## Calculated minimum direct gaps for crystals of two elements

We calculated the minimum direct gaps of 17 crystals of two elements with HSE06@PBE, using GPAW. The results are listed below. Before the calculations, each structure was relaxed using LDA. The column for mean atomic mass comes from the formula, not from the calculations.

```json
[
  {"crystal": "SiGe", "structure": "P3m1", "mean atomic mass (u)": 50, "minimum direct gap (eV)": 1.172},
  {"crystal": "MgTe", "structure": "P6_3/mmc", "mean atomic mass (u)": 76, "minimum direct gap (eV)": 1.308},
  {"crystal": "InP", "structure": "zinc blende", "mean atomic mass (u)": 73, "minimum direct gap (eV)": 1.482},
  {"crystal": "AlSb", "structure": "wurtzite", "mean atomic mass (u)": 74, "minimum direct gap (eV)": 1.638},
  {"crystal": "Na2Te", "structure": "P6_3/mmc", "mean atomic mass (u)": 58, "minimum direct gap (eV)": 1.924},
  {"crystal": "AlSb", "structure": "zinc blende", "mean atomic mass (u)": 74, "minimum direct gap (eV)": 2.362},
  {"crystal": "In2O3", "structure": "R-3c", "mean atomic mass (u)": 56, "minimum direct gap (eV)": 2.918},
  {"crystal": "AlP", "structure": "zinc blende", "mean atomic mass (u)": 29, "minimum direct gap (eV)": 4.290},
  {"crystal": "MgO", "structure": "zinc blende", "mean atomic mass (u)": 20, "minimum direct gap (eV)": 5.405},
  {"crystal": "La2O3", "structure": "P-3m1", "mean atomic mass (u)": 65, "minimum direct gap (eV)": 5.780},
  {"crystal": "PbF2", "structure": "fluorite", "mean atomic mass (u)": 82, "minimum direct gap (eV)": 5.795},
  {"crystal": "Si3N4", "structure": "I-43d", "mean atomic mass (u)": 20, "minimum direct gap (eV)": 5.818},
  {"crystal": "Si3N4", "structure": "P31c", "mean atomic mass (u)": 20, "minimum direct gap (eV)": 6.254},
  {"crystal": "MgO2", "structure": "Pa-3", "mean atomic mass (u)": 19, "minimum direct gap (eV)": 6.696},
  {"crystal": "AlN", "structure": "NiAs type", "mean atomic mass (u)": 20, "minimum direct gap (eV)": 6.839},
  {"crystal": "SiO2", "structure": "P4_32_12", "mean atomic mass (u)": 20, "minimum direct gap (eV)": 7.569},
  {"crystal": "SiO2", "structure": "P4_2/mnm", "mean atomic mass (u)": 20, "minimum direct gap (eV)": 7.845}
]
```

The mean atomic mass and the minimum direct gap tend to move in opposite directions: a higher mean atomic mass usually comes with a smaller minimum direct gap. The tendency does not hold for PbF2 and SiGe. Although PbF2 has a higher mean atomic mass (82 u against 50 u), its minimum direct gap of 5.795 eV is larger than the 1.172 eV of SiGe. The mean minimum direct gap is 6.035 eV among the 6 crystals that contain oxygen and 3.535 eV among the rest.